# Calculated mean nearest-neighbour distance, formation energy and basal-plane lattice thermal conductivity at 300 K of crystals that contain magnesium

For 6 crystals that contain magnesium, the mean nearest-neighbour distance, formation energy and basal-plane lattice thermal conductivity at 300 K were calculated with PET-OMat-S using UPET 0.3.1. The results are given below.

| crystal | structure | mean nearest-neighbour distance (Å) | formation energy (eV/atom) | basal-plane lattice thermal conductivity at 300 K (W/(m K)) |
|---|---|---|---|---|
| MgHgSe2 | I-42d | 2.6273 | -0.7105 | 1 |
| MgZn3Se4 | P3m1 | 2.4949 | -0.8372 | 11 |
| BaMg2Sb2 | P-3m1 | 3.0419 | -0.7600 | 4 |
| MgZn2Te3 | I-4m2 | 2.7087 | -0.6003 | 13 |
| BaMg2As2 | P-3m1 | 2.8532 | -0.9386 | 5 |
| MgGa2Se4 | I-42m | 2.4836 | -0.7717 | 10 |

The formation energy ranges from -0.9386 eV/atom for BaMg2As2 to -0.6003 eV/atom for MgZn2Te3. The mean nearest-neighbour distance and the formation energy show no clear relation in this table.